# Computed distance to the site's neighbours and change in volume per atom for a set of point defects in crystals that contain molybdenum

For 14 point defects in crystals that contain molybdenum, the table reports distance to the site's neighbours and change in volume per atom as obtained from calculations with PET-OMat-S. These calculations were carried out in UPET.

```
crystal     crystal structure                      defect  mean distance to neighbours (Å)  change in volume (%)
WMoO6                    Amm2   V-doped, cell of 32 atoms                             1.80                  -0.9
W3MoO12                    Cm                     4.17% N                             1.81                  -0.4
ZnMoO4                   P2/c  Ga-doped, cell of 24 atoms                             2.04                  -1.5
MoSiC2                 P6_3mc  Sb-doped, cell of 32 atoms                             2.12                   3.0
CrMo7N8                    Cm   C-doped, cell of 32 atoms                             2.15                   0.3
CaMoO4                 I4_1/a  Sc-doped, cell of 48 atoms                             2.30                  -2.6
TaMo2C3                 P-6m2                     16.7% S                             2.50                   5.7
Ru5Mo                   P-6m2                       5% Co                             2.67                  -0.9
Al2Mo                    Cmmm  Ga-doped, cell of 54 atoms                             2.78                   0.1
Ti2NbMoSi4               Pmm2  Hf-doped, cell of 32 atoms                             2.79                   1.3
IrMo3                   Pm-3n                      25% Pt                             2.80                   0.3
Mo                        bcc                    6.25% Pb                             2.83                   2.8
TiNb2MoSi8               C222  In-doped, cell of 24 atoms                             2.91                   2.9
NaMo3S3                P6_3/m  Ag-doped, cell of 28 atoms                             3.29                  -2.3
```

- Of the crystals listed, Ag-doped NaMo3S3 has the largest distance to the site's neighbours, at 3.29 Å. The smallest distance to the site's neighbours belongs to V-doped WMoO6, at 1.80 Å.
- Within this table, the distance to the site's neighbours and the change in volume per atom show no evident correlation.
- The mean distance to the site's neighbours is 1.99 Å over the 4 crystals that contain oxygen. Over all other crystals it is 2.68 Å.